Calculated mean nearest-neighbour distance and Debye temperature of 18 crystals of space group Amm2 that contain nitrogen. Method PET-OMat-S, program UPET.

```
crystal     mean nearest-neighbour distance (Å)  elastic Debye temperature (K)
Sc2ZrHf5N2                                 2.38                          317.3
ZrHf3N2                                    2.24                          383.3
Ta2W3CN4                                   2.21                          532.2
ZrHf2Cr3N6                                 2.10                          534.5
Hf3Ti2NbN6                                 2.20                          535.4
Ta2WMoN4                                   2.21                          556.0
TaWMo2N4                                   2.19                          560.4
Ta5Nb3N8                                   2.21                          568.5
VW2N3                                      2.15                          570.7
ScInN2                                     2.27                          591.3
TiW2CN2                                    2.17                          602.6
Ti3Ta2VN6                                  2.13                          615.0
VW2CN2                                     2.16                          617.6
Ti3VW2N6                                   2.12                          643.9
Nb3CN2                                     2.11                          648.7
TiPN3                                      1.71                          692.0
Al4PN3                                     1.98                          727.7
AlB3N4                                     1.61                         1343.6
```

Crystals with a larger mean nearest-neighbour distance mostly have a lower Debye temperature. For ScInN2 the mean nearest-neighbour distance is larger than for ZrHf2Cr3N6 (2.27 Å, 2.10 Å), but the Debye temperature is higher (591.3 K, 534.5 K). The largest mean nearest-neighbour distance belongs to Sc2ZrHf5N2 at 2.38 Å, the smallest mean nearest-neighbour distance to AlB3N4 at 1.61 Å.